### Computed band gap, ionisation energy and electron affinity of films with (11-20) faces

Using VASP at the r2SCAN level, we obtain the band gap, ionisation energy and electron affinity of 18 films with (11-20) faces, listed in the table.

| crystal | crystal structure | film | band gap (eV) | ionisation energy (eV) | electron affinity (eV) |
|---|---|---|---|---|---|
| ZnHgS2(11-20) | R3m | 7.9 Å | 1.74 | 6.12 | 4.377 |
| InAlN2(11-20) | P3m1 | 5.0 Å | 0.92 | 5.27 | 4.351 |
| GaInF6(11-20) | R-3 | 12.9 Å | 4.03 | 10.12 | 6.090 |
| KSn2AsBr2(11-20) | P-6m2 | 6.3 Å | 0.35 | 4.47 | 4.125 |
| ZnCdSe2(11-20) | P3m1 | 6.2 Å | 2.35 | 6.10 | 3.745 |
| Al2InSb3(11-20) | P3m1 | 6.7 Å | 0.37 | 5.06 | 4.683 |
| Si4GeSn(11-20) | P3m1 | 4.0 Å, H-capped | 2.27 | 5.20 | 2.929 |
| Al3In2P5(11-20) | R3m | 8.0 Å | 1.72 | 5.77 | 4.052 |
| WSiC2(11-20) | R3m | 6.2 Å | 0.18 | 4.73 | 4.552 |
| SiSn(11-20) | wurtzite | 4.2 Å, H-capped | 2.97 | 5.59 | 2.618 |
| GdInN2(11-20) | R-3m | 3.5 Å | 0.49 | 3.66 | 3.165 |
| KSrCO3F(11-20) | P-6m2 | 10.5 Å | 4.30 | 5.71 | 1.411 |
| KInS2(11-20) | R-3m | 5.8 Å | 2.16 | 4.76 | 2.600 |
| HgGeS(11-20) | P3m1 | 10.7 Å | 1.26 | 5.43 | 4.163 |
| Ga2BSbAs2(11-20) | P3m1 | 5.8 Å | 0.25 | 5.16 | 4.907 |
| Zn5Te4Se(11-20) | R3m | 8.5 Å | 2.23 | 5.55 | 3.314 |
| Hg5Te2S3(11-20) | R3m | 6.6 Å | 1.29 | 5.64 | 4.349 |
| Ge5C(11-20) | P3m1 | 3.8 Å | 0.53 | 4.85 | 4.313 |

The table shows a tendency for the ionisation energy to increase with the band gap. A case that does not fit is the comparison of Si4GeSn(11-20) (band gap 2.27 eV, ionisation energy 5.20 eV) with Hg5Te2S3(11-20) (band gap 1.29 eV, ionisation energy 5.64 eV), where the larger band gap is accompanied by a lower ionisation energy. The band gap spans from 0.18 eV for WSiC2(11-20) to 4.30 eV for KSrCO3F(11-20).